We calculated the volume per atom and density of 12 crystals of space group P2/m with PBE, using VASP, and collected the results in the table below. We list the mean atomic mass for reference. It is taken from the formula rather than computed. With PBE, the calculated volumes are usually a bit larger than measured, and the densities correspondingly a bit lower.

```
crystal,mean atomic mass (u),volume per atom (Å³),density (g/cm³)
H,1.0,6.60,0.3
Si2N,23.4,12.26,3.2
ZrTa2N4,72.7,12.35,9.8
Si,28.1,15.14,3.1
Al2Cu,39.2,15.38,4.2
Sb5C2,90.4,24.07,6.2
TiPdSe4,78.4,24.43,5.3
In3SbAs2,102.7,25.61,6.7
SiSn4,100.6,26.56,6.3
In5Sb3As2,108.9,27.00,6.7
Hf3SnSe8,107.2,29.95,5.9
Bi,209.0,35.05,9.9
```

Of all the crystals listed, Bi has the highest density at 9.9 g/cm³, while H has the lowest at 0.3 g/cm³. As a rule of thumb for this table, the higher the mean atomic mass, the higher the density, although the trend is not strict. The trend does not hold for Hf3SnSe8 and ZrTa2N4. The mean atomic mass is 107.2 u for Hf3SnSe8 and 72.7 u for ZrTa2N4, while the density is 5.9 g/cm³ for Hf3SnSe8, which is lower than the 9.8 g/cm³ of ZrTa2N4. Although the atoms in Hf3SnSe8 are heavier than those in ZrTa2N4, Hf3SnSe8 is less dense, because each atom occupies more volume: 29.95 Å³ compared with 12.35 Å³.